Point defects in crystals that contain magnesium: maximum gap near the Fermi level and defect formation energy

Calculations with PBE in GPAW 26.7.0 gave the maximum gap near the Fermi level and defect formation energy of 11 point defects in crystals that contain magnesium, which are collected in this table.

| crystal | crystal structure | defect | max. gap near the Fermi level (eV) | defect formation energy (eV) |
|---|---|---|---|---|
| Mg2Zn2HgTe5 | R3m | Mg-on-Te antisite (site 1 of 5), cell of 30 atoms | 0.32 | 2.4 |
| Mg3Zn4O7 | R3m | O vacancy (site 4 of 7), cell of 41 atoms | 0.75 | 5.2 |
| MgZn3O4 | I-42m | Mg-on-Zn antisite (site 1 of 2), cell of 32 atoms | 1.41 | -2.4 |
| MgZn2O3 | P3m1 | Mg-on-Zn antisite (site 1 of 2), +0.75% biaxial strain in the (0001) plane, cell of 24 atoms | 1.43 | -2.4 |
| MgZnO2 | P3m1 | O vacancy (next to 3 Mg and 1 Zn), cell of 35 atoms | 1.65 | 5.2 |
| Mg2SiGeN4 | Pc | Mg vacancy (site 2 of 2), cell of 31 atoms | 2.64 | 6.1 |
| Mg2SnBr6 | – | Sn-on-Mg antisite, sheet, cell of 27 atoms | 2.73 | 2.3 |
| Mg4SiSnO8 | F-43m | H interstitial, cell of 29 atoms | 2.75 | 2.1 |
| MgO | rock salt | O vacancy, cell of 31 atoms | 3.03 | 1.2 |
| Mg2SiGeO6 | Cm | O vacancy (next to 2 Ge, 1 Mg and 1 Si), cell of 29 atoms | 3.20 | 4.0 |
| RbMgF3 | cubic perovskite | F vacancy, cell of 34 atoms | 5.15 | 6.6 |

No crystal in the table had a maximum gap near the Fermi level above that of the F vacancy in RbMgF3, which was 5.15 eV, or below that of the Mg-on-Te antisite in Mg2Zn2HgTe5, which was 0.32 eV. Sorting the crystals by maximum gap near the Fermi level did not bring the defect formation energies into any clear order. Defect energies were for neutral defects, with atoms exchanged with the pure elements.